We look at 15 crystals that contain tin in this table. The band gaps were calculated with HSE06, using VASP. We did not relax the structures with the same method. That step was done with r2SCAN. Mean atomic mass comes straight from the chemical formula, not from the calculations.

```
crystal,structure,mean atomic mass (u),band gap (eV)
SiGe2SnO8,Pmmn,35,3.759
SnO2,rutile,50,2.796
Zn4Sn4Sb2AsP5,P1,76,0.967
Si2Ge3SnC6,Cm,39,1.955
Ge7Sn3Pb2,Cm,107,0.000
Sn8Pb2Te5Se5,Cm,120,0.344
TiSi2SnO8,P3m1,29,5.327
Si10GeSn5,P2,59,0.483
SiGeSn2O8,P1,39,3.526
Sr3Zr2SnO9,P4/mmm,47,4.518
InCu5Sn2,Pmm2,84,0.000
Si5Sn3,Pmm2,62,0.398
SrCaSn2O6,Pmma,46,3.614
TaAlSn2O6,Fm-3m,54,2.782
ZnIn2SnSb4,I-42m,113,0.347
```

The mean band gap is 3.760 eV for the 7 crystals that contain oxygen. It is 0.562 eV for all the others. In most cases a higher mean atomic mass goes with a smaller band gap. Sr3Zr2SnO9 and Si2Ge3SnC6 break the pattern. Sr3Zr2SnO9 has the higher mean atomic mass, at 47 u against 39 u. Its band gap, 4.518 eV, is larger than the 1.955 eV of Si2Ge3SnC6.